The table lists the density of states near the Fermi level and volume per atom of 19 crystals that contain palladium, calculated with PBE in GPAW. The mean atomic mass is not a calculated result but follows directly from the formula.

\begin{tabular}{lrrr}
\hline
crystal & DOS within 0.2 eV of the Fermi level (states/eV per atom) & volume per atom (Å³) & mean atomic mass (u) \\
\hline
InAu3Pd (P3m1) & 0.36 & 20.485 & 162.43 \\
TlPd3 (I4/mmm) & 0.42 & 16.973 & 130.91 \\
InAuPdGe (P3m1) & 0.41 & 20.171 & 122.71 \\
InCuAuPd (P3m1) & 0.34 & 19.628 & 120.44 \\
Pd2PbAs2 (P4/nmm) & 0.45 & 20.323 & 113.98 \\
PdPtGe2 (Pmn2\_1) & 0.28 & 16.719 & 111.69 \\
LiTlPd2 (I4/mmm) & 0.26 & 16.610 & 106.04 \\
Cu2Pd5 (C2/m) & 1.26 & 14.493 & 94.17 \\
BaZnPdAs2 (C2/m) & 0.46 & 22.746 & 91.79 \\
HfPdRuSi2 (I-4m2) & 0.42 & 15.613 & 88.43 \\
CoPd (P-3m1) & 0.85 & 13.377 & 82.68 \\
NiPd (P3m1) & 1.62 & 13.345 & 82.56 \\
Ni3PdGe4 (Pm) & 0.34 & 14.441 & 71.63 \\
MnFeCoPd (Amm2) & 0.87 & 13.313 & 69.03 \\
NiPdSiGe (Pmn2\_1) & 0.28 & 14.469 & 66.46 \\
PdCu3N (Pm-3m) & 0.11 & 11.850 & 62.21 \\
PdO (zinc blende) & 1.72 & 14.655 & 61.21 \\
TiPdSi2 (P2\_1/m) & 0.36 & 15.220 & 52.61 \\
Li2Pd (P6/mmm) & 0.24 & 14.212 & 40.10 \\
\hline
\end{tabular}

In terms of density of states near the Fermi level, PdO comes top with 1.72 states/eV per atom and PdCu3N bottom with 0.11 states/eV per atom. Knowing the density of states near the Fermi level of a crystal in this set gives little indication of its mean atomic mass. The densities are probably slightly low, since PBE usually gives volumes a little larger than measured.